**Computed density of states near the Fermi level and maximum atomic spin moment for crystals of two elements**

The following table contains calculated density of states near the Fermi level and maximum atomic spin moment for 16 crystals of two elements. The calculations were done with rSCAN in VASP. Before these calculations, I relaxed all structures with PBEsol. The mean atomic mass follows from the formula alone and is not a result of the calculations.

| crystal | structure | mean atomic mass (u) | DOS within 0.2 eV of the Fermi level (states/eV per atom) | max. spin moment of an atom (μB) |
|---|---|---|---|---|
| AlFe | P2_13 | 41.4 | 0.45 | 2.3 |
| MnAs | NiAs type | 64.9 | 0.47 | 3.3 |
| CoCu3 | Cmmm | 62.4 | 0.49 | 1.9 |
| EuB6 | Pm-3m | 31.0 | 0.51 | 6.4 |
| CoPt | Imm2 | 127.0 | 0.67 | 2.1 |
| YFe5 | P6/mmm | 61.4 | 0.67 | 2.5 |
| GdPt5 | P6/mmm | 188.8 | 0.69 | 6.8 |
| Mn3Ni5 | Im-3m | 57.3 | 0.73 | 3.7 |
| FeGe | P2_13 | 64.2 | 0.77 | 1.7 |
| CoPd3 | P4/mmm | 94.5 | 0.81 | 2.3 |
| Co3Cu | P-6m2 | 60.1 | 0.88 | 1.8 |
| GdCd2 | cubic Laves | 127.4 | 0.91 | 7.0 |
| Mn3Fe5 | Im-3m | 55.5 | 0.91 | 2.3 |
| CoRu3 | Pmm2 | 90.5 | 0.93 | 1.2 |
| GdMg2 | cubic Laves | 68.6 | 0.94 | 7.2 |
| NiPt | Imm2 | 126.9 | 1.00 | 0.9 |

GdMg2 has the largest maximum atomic spin moment in the table, at 7.2 μB, while the smallest maximum atomic spin moment, 0.9 μB, belongs to NiPt. In this table I see no clear relation between the density of states near the Fermi level and the maximum atomic spin moment.